Computed data for crystals of three elements: minimum direct gaps

We calculated the minimum direct gaps of 12 crystals of three elements with r2SCAN in VASP 6.6.1. The table collects the results. Structural relaxation was carried out beforehand with PBEsol. Mean atomic masses are obtained from the formulas alone and are not results of the calculations.

| crystal | structure | minimum direct gap (eV) | mean atomic mass (u) |
|---|---|---|---|
| Sn2CO6 | C222 | 2.334 | 38 |
| Cd2SnO4 | Pbam | 1.098 | 58 |
| AlBiS3 | R3c | 2.144 | 66 |
| Zr3HfO8 | Cm | 5.302 | 48 |
| Sc2B3N5 | R3m | 2.446 | 19 |
| ScIn3O6 | R3 | 2.880 | 49 |
| TiSiO4 | P321 | 4.087 | 23 |
| MnAl2O4 | spinel | 3.236 | 25 |
| Al2Ga3Sb5 | Imm2 | 0.959 | 87 |
| SiP2O7 | P6_3/m | 6.821 | 20 |
| LiAlS2 | R3m | 2.184 | 25 |
| W2MoO9 | P4/mmm | 0.922 | 51 |

Crystals with a higher mean atomic mass tend to have a smaller minimum direct gap. Zr3HfO8 runs against this tendency: its mean atomic mass is higher than that of Sc2B3N5 (48 u vs. 19 u), but its minimum direct gap is larger (5.302 eV vs. 2.446 eV). The same holds for ScIn3O6 and LiAlS2: although the mean atomic mass of ScIn3O6 (49 u) is higher than that of LiAlS2 (25 u), the minimum direct gap of ScIn3O6 (2.880 eV) is larger than that of LiAlS2 (2.184 eV). Of all entries, SiP2O7 has the largest minimum direct gap and W2MoO9 the smallest minimum direct gap, with 6.821 eV and 0.922 eV.